# A computational survey of band gap and surface energy in films with (10-10) faces that contain phosphorus

The table gives the band gap and surface energy of 8 films with (10-10) faces that contain phosphorus, all of which I computed at the PBE level using CP2K 2026.2.

| crystal | crystal structure | film | band gap (eV) | surface energy (J/m²) |
|---|---|---|---|---|
| B6As2PN3(10-10) | P31m | 4.5 Å | 0.000 | −0.185 |
| InP(10-10) | wurtzite | 3.6 Å | 1.722 | 0.409 |
| GaIn5P6(10-10) | P31m | 18.7 Å | 0.973 | 0.546 |
| GaP(10-10) | wurtzite | 13.4 Å | 1.397 | 0.657 |
| NaSrP(10-10) | P-62m | 20.0 Å | 0.626 | 0.677 |
| AlP(10-10) | wurtzite | 16.8 Å | 1.904 | 0.823 |
| CaAgP(10-10) | P-62m | 12.2 Å | 0.000 | 0.959 |
| RuMoP(10-10) | P-62m | 15.7 Å | 0.000 | 2.484 |

Sorting the crystals by band gap reveals no clear pattern in the surface energy.